# Films that contain cobalt: mean nearest-neighbour distance and surface energy

Here, 17 films that contain cobalt are listed with their mean nearest-neighbour distance and surface energy. Each value was computed with MEAM in LAMMPS.

\begin{tabular}{lrrrr}
\hline
crystal & crystal structure & film & mean nearest-neighbour distance (Å) & surface energy (J/m²) \\
\hline
TiCo(110) & CsCl type & 12.5 Å & 2.50 & 2.76 \\
Fe2CoNi(100) & I-4m2 & 5.2 Å & 2.48 & 2.32 \\
Fe5Co(010) & Cmmm & 8.0 Å & 2.44 & 2.31 \\
Fe2Co(010) & Fmmm & 7.9 Å & 2.42 & 2.28 \\
AlCo2Ni(100) & I4/mmm & 7.1 Å & 2.46 & 2.18 \\
Co2Pd(100) & Immm & 3.9 Å & 2.49 & 2.18 \\
FeCoNi(100) & I4mm & 3.7 Å & 2.37 & 2.17 \\
Co6Pd(100) & C2/m & 8.4 Å & 2.44 & 2.13 \\
MnFe2Co(010) & Imm2 & 6.0 Å & 2.43 & 2.12 \\
CoPd(001) & C2/m & 4.4 Å & 2.52 & 2.00 \\
CoPt(101) & P4/mmm & 13.1 Å & 2.61 & 1.93 \\
Co2Cu(100) & I4/mmm & 3.8 Å & 2.40 & 1.87 \\
MnCo(110) & CsCl type & 4.0 Å & 2.40 & 1.65 \\
CoCu2(110) & I4/mmm & 5.2 Å & 2.50 & 1.59 \\
CoCu(10-10) & P-3m1 & 4.3 Å & 2.43 & 1.59 \\
CoCu3(110) & P4/mmm & 3.5 Å & 2.43 & 1.47 \\
CoCu4(100) & C2/m & 14.6 Å & 2.52 & 1.44 \\
\hline
\end{tabular}

I could not find a clear trend between the surface energy and the mean nearest-neighbour distance in this table. Among these crystals, the mean nearest-neighbour distance is largest for CoPt(101), with 2.61 Å. It is smallest for FeCoNi(100), with 2.37 Å.